Listed below are the density of states near the Fermi level and Fermi velocity of 10 crystals that contain carbon, as calculated with r2SCAN in VASP. Before these calculations, the crystal structures had been relaxed with PBE. Unlike the other columns, the mean atomic mass was not calculated but taken from the formula.

| crystal | mean atomic mass (u) | DOS within 0.2 eV of the Fermi level (states/eV per atom) | mean Fermi velocity (×10⁵ m/s) |
|---|---|---|---|
| TaVSiC (R3m) | 68.00 | 0.88 | 3.56 |
| ZrMoC2 (R-3m) | 52.80 | 0.31 | 5.17 |
| TaNbC2 (R-3m) | 74.47 | 0.33 | 7.70 |
| GeSnPbC (Pmm2) | 102.64 | 0.31 | 6.68 |
| TaSiC2 (R3m) | 58.26 | 0.37 | 3.71 |
| TiMoCN (R3m) | 42.46 | 0.38 | 5.40 |
| V2CN (P4/mmm) | 31.98 | 0.66 | 4.66 |
| WSiC2 (R3m) | 58.99 | 0.39 | 3.42 |
| NbC (rock salt) | 52.46 | 0.35 | 8.44 |
| TaNbCN (P3m1) | 74.97 | 0.51 | 3.78 |

Crystals with a higher Fermi velocity mostly have a lower density of states near the Fermi level, though not every pair follows this. Not every pair follows this. NbC has a higher Fermi velocity than ZrMoC2, 8.44 ×10⁵ m/s against 5.17 ×10⁵ m/s, yet its density of states near the Fermi level is higher: 0.35 states/eV per atom against 0.31 states/eV per atom. The 3 crystals that contain silicon have a mean Fermi velocity of 3.56 ×10⁵ m/s. For the others, the mean is 5.98 ×10⁵ m/s. Not all of the crystals here are known to be makeable, and calculations like these cannot show it. Some exist only on paper.